# Computed density, minimum optical phonon frequency and mean nearest-neighbour distance of crystals of space group P4/mmm

We consider 7 crystals of space group P4/mmm. Their density, minimum optical phonon frequency and mean nearest-neighbour distance were computed in MACE 0.3.16 at the MACE-MPA-0 level and are listed below.

```
crystal,density (g/cm³),min. optical phonon at Γ (cm⁻¹),mean nearest-neighbour distance (Å)
CsTi2BiO6,6.917,-220.52,2.140
LaTi2AgO6,6.035,40.20,2.108
Sr2TiRuO6,5.606,64.52,2.128
TiCu9Pt2,10.735,69.37,2.627
Mn3Zn2Al,6.634,111.80,2.621
TiNbCo6,8.605,145.00,2.550
FeNi,8.353,167.68,2.509
```

A trend is visible. Crystals with a higher density mostly show a larger mean nearest-neighbour distance. FeNi is an exception. Its density is higher than that of Mn3Zn2Al (8.353 g/cm³ against 6.634 g/cm³). Yet its mean nearest-neighbour distance, 2.509 Å, is smaller than that of Mn3Zn2Al, 2.621 Å. The mean nearest-neighbour distance spans a range from 2.108 Å for LaTi2AgO6 to 2.627 Å for TiCu9Pt2.

By convention, imaginary phonon frequencies appear in the table with a negative sign. Such a frequency means that this form of the structure is not stable.